## Basal-plane Drude plasma energy and elastic constant C11, crystals that contain ruthenium

Entries: 9 crystals that contain ruthenium. For each, basal-plane Drude plasma energy and elastic constant C11 as calculated with PBEsol (VASP).

```json
[
  {"crystal": "HfNiRuSi2", "structure": "I-4m2", "basal-plane Drude plasma energy (eV)": 4.0, "C11 (GPa)": 296.88},
  {"crystal": "NiPt2Ru", "structure": "P4/mmm", "basal-plane Drude plasma energy (eV)": 7.0, "C11 (GPa)": 407.71},
  {"crystal": "LaGaRu", "structure": "P4/nmm", "basal-plane Drude plasma energy (eV)": 2.6, "C11 (GPa)": 151.22},
  {"crystal": "Ti2RuMo", "structure": "P4/mmm", "basal-plane Drude plasma energy (eV)": 7.0, "C11 (GPa)": 340.88},
  {"crystal": "NbAl2Ru3", "structure": "P-3m1", "basal-plane Drude plasma energy (eV)": 3.8, "C11 (GPa)": 401.24},
  {"crystal": "TiAlRu", "structure": "I4mm", "basal-plane Drude plasma energy (eV)": 3.1, "C11 (GPa)": 280.06},
  {"crystal": "Al3Ni2Ru", "structure": "P4/mmm", "basal-plane Drude plasma energy (eV)": 5.9, "C11 (GPa)": 270.56},
  {"crystal": "PtRu5", "structure": "P-6m2", "basal-plane Drude plasma energy (eV)": 7.8, "C11 (GPa)": 592.03},
  {"crystal": "TiPtRuSi2", "structure": "I-4m2", "basal-plane Drude plasma energy (eV)": 3.8, "C11 (GPa)": 300.90}
]
```

Where the elastic constant C11 is higher, the basal-plane Drude plasma energy is mostly higher too. Counterexample: elastic constant C11 of NbAl2Ru3 is higher than that of Al3Ni2Ru (401.24 GPa, 270.56 GPa), yet the basal-plane Drude plasma energy of NbAl2Ru3 is lower (3.8 eV, 5.9 eV).